Using PET-OMat-S in UPET, density and elastic constant C11 were calculated for 10 crystals that contain ruthenium, and the table gives the results. The mean atomic mass is not a result of the calculations but follows directly from the formula.

```
crystal               density (g/cm³)  mean atomic mass (u)  C11 (GPa)
TiTa2Ru3 (P4/mmm)               12.73                 118.8        351
TaRuC2 (P4/mmm)                 11.91                  76.5        438
AlRhRu (I4mm)                    9.26                  77.0        312
Ni2Ru2SiGe (P4mm)                9.05                  70.0        194
Al5Ni2PtRu2 (P4/mmm)             8.15                  65.0        237
ZrRu2Si2 (I4/mmm)                7.39                  69.9        292
La2TiRuO6 (R-3)                  6.98                  52.3        290
NiRu2Si6 (I4/mmm)                5.41                  47.7        192
CoRuSi4 (R-3m)                   5.37                  45.4        203
ZnRuP2 (R3m)                     4.96                  57.1        108
```

Crystals with a higher density mostly have a higher elastic constant C11 as well, though not without exceptions. Compare Ni2Ru2SiGe with La2TiRuO6: Ni2Ru2SiGe has the higher density, 9.05 g/cm³ against 6.98 g/cm³, and still its elastic constant C11 (194 GPa) is lower than that of La2TiRuO6 (290 GPa). The elastic constant C11 is highest for TaRuC2 (438 GPa) and lowest for ZnRuP2 (108 GPa).